The following table holds calculated values. It gives the minimum direct gaps for 14 crystals of space group P4mm. The calculations used HSE06@PBE in GPAW. The geometries come from an earlier relaxation with PBE, a separate method. The formula of each crystal gives its mean atomic mass. No calculation is involved in that value.

```
crystal       mean atomic mass (u)  minimum direct gap (eV)
Cs2Na2PBr                       70                    1.042
Ba2Cd2BiAsF2                   103                    1.053
CsY2AsC                         80                    1.361
WMoO6                           47                    1.785
NaBiO2                          66                    2.571
Mg2ZnCdO4                       36                    3.193
SrSn2PbO6                       63                    3.400
CsNbO3                          55                    4.161
RbNaHI                          59                    4.594
RbNaICl                         68                    4.724
SrHf2PbO6                       75                    4.875
CsRbICl                         95                    4.979
CaZrO3                          36                    5.635
CsRbClF                         68                    6.316
```

Sorting these crystals by mean atomic mass gives no clear pattern in the minimum direct gap.